**Calculated work function and density of states near the Fermi level of films with (001) faces**

Calculations with PBEsol in VASP supplied the work function and density of states near the Fermi level shown below for 14 films with (001) faces. The crystal structures had previously been relaxed with PBE.

| crystal | crystal structure | film | work function (eV) | DOS within 0.2 eV of the Fermi level (states/eV per atom) |
|---|---|---|---|---|
| LaSe(001) | rock salt | 9.2 Å | 2.427 | 0.52 |
| YNi(001) | Pnma | 8.2 Å | 3.180 | 0.76 |
| Zr2TiC3(001) | Immm | 19.5 Å | 3.193 | 0.26 |
| Fe(001) | bcc | 4.2 Å | 3.845 | 1.24 |
| TiGe2(001) | Fddd | 13.2 Å | 4.175 | 0.73 |
| MnSi(001) | P2_13 | 9.1 Å | 4.317 | 0.58 |
| Ta2MoC3(001) | – | 13 Å, Mo at the surface | 4.319 | 0.43 |
| Cd2Ni3Sn2(001) | C2/m | 9.8 Å | 4.364 | 0.71 |
| ScSb(001) | rock salt | 11.8 Å | 4.389 | 0.19 |
| NiGe(001) | Pnma | 5.8 Å | 4.431 | 0.57 |
| Al4Ni3(001) | C2/m | 13.7 Å | 4.473 | 0.54 |
| InSb2(001) | – | 7 Å, Sb at the surface | 4.632 | 0.76 |
| NiPd2IrGe2(001) | P-4m2 | 6.4 Å | 4.743 | 0.71 |
| NiB(001) | Cmcm | 8.9 Å | 5.259 | 0.32 |

The work function ranges from 2.427 eV for LaSe(001) to 5.259 eV for NiB(001). Within this set, knowing the work function of a crystal says little about its density of states near the Fermi level. Cd2Ni3Sn2(001) and ScSb(001) have almost the same work function (4.364 eV and 4.389 eV), but their densities of states near the Fermi level differ clearly: 0.71 states/eV per atom against 0.19 states/eV per atom.